We calculated the mean nearest-neighbour distance, formation energy and density for 12 crystals of space group Pm that contain oxygen with SevenNet-l3i5 in SevenNet. The results are given in the table. Unlike the other columns, the mean atomic mass was not calculated but taken from the chemical formula.

| crystal | mean nearest-neighbour distance (Å) | formation energy (eV/atom) | mean atomic mass (u) | density (g/cm³) |
|---|---|---|---|---|
| ZrNb2Pb3O9 | 2.1459 | -2.076 | 70 | 8.04 |
| ZrHf2SnO8 | 2.0665 | -2.959 | 58 | 7.99 |
| Zr2Hf2H7O | 2.0395 | -0.756 | 47 | 7.91 |
| ZrHf2GeO8 | 1.9759 | -2.901 | 54 | 7.68 |
| ZrHf2SiO8 | 1.9030 | -3.086 | 50 | 7.28 |
| ZrGeSn2O8 | 2.0184 | -2.010 | 44 | 6.07 |
| AlGa2InO6 | 1.9051 | -1.997 | 38 | 5.46 |
| Na2TaNbO6 | 2.0500 | -2.518 | 42 | 5.37 |
| BiSbP2O8 | 1.6475 | -1.914 | 43 | 5.08 |
| Hf4TeS3O20 | 1.6683 | -2.170 | 45 | 4.52 |
| Zr3TiS2O6 | 2.0949 | -2.680 | 40 | 4.51 |
| Mg3Zn5O8 | 1.9942 | -1.890 | 33 | 4.44 |

Reading down the column, we found the highest density for ZrNb2Pb3O9 (8.04 g/cm³) and the lowest density for Mg3Zn5O8 (4.44 g/cm³). On the whole, the density was higher where the mean atomic mass was higher. This did not hold for Hf4TeS3O20 and AlGa2InO6. Although the mean atomic mass was higher for Hf4TeS3O20 (45 u) than for AlGa2InO6 (38 u), the density of Hf4TeS3O20 (4.52 g/cm³) was lower than that of AlGa2InO6 (5.46 g/cm³). We found Hf4TeS3O20 to be less dense than AlGa2InO6 even though its atoms were heavier. Its volume per atom was 16.515 Å³, compared with 11.483 Å³ for AlGa2InO6. Because density is the mean atomic mass divided by this volume, the larger volume of Hf4TeS3O20 accounted for the result. The 7 crystals that contain zirconium had a mean density of 7.07 g/cm³, against 4.97 g/cm³ for the rest. The values ZrHf2SiO8 7.28 g/cm³, ZrHf2GeO8 7.68 g/cm³, ZrHf2SnO8 7.99 g/cm³ showed the density rising at each step as one element was taken further down its group.